Films that contain antimony: density of states near the Fermi level and mean nearest-neighbour distance

Here are 8 films that contain antimony. The columns show density of states near the Fermi level and mean nearest-neighbour distance. These are calculated values. The method is PBEsol, and the program is VASP 6.6.1.

| crystal | crystal structure | film | DOS within 0.2 eV of the Fermi level (states/eV per atom) | mean nearest-neighbour distance (Å) |
|---|---|---|---|---|
| InBSbN(11-20) | P3m1 | 5.4 Å | 0.22 | 1.8121 |
| CoNiSbI(11-20) | P3m1 | 5.9 Å | 0.64 | 2.4731 |
| Ni3Sn2Sb2(110) | C2/m | 11.4 Å | 0.48 | 2.5214 |
| CrSb2(001) | Pnnm | 6.3 Å | 0.58 | 2.6242 |
| MgSb2(010) | P2_1/m | 4.0 Å | 0.45 | 2.7846 |
| GaAlSb2(010) | Cm | 11.0 Å | 0.38 | 2.7883 |
| CdAgSb(110) | half-Heusler | 9.3 Å | 0.30 | 2.8023 |
| AuBiSb(111) | – | 8 Å, Sb at the surface | 0.58 | 2.9986 |

There is no clear trend between the density of states near the Fermi level and the mean nearest-neighbour distance. High and low values are mixed. Among these crystals, AuBiSb(111) has the largest mean nearest-neighbour distance. InBSbN(11-20) has the smallest one.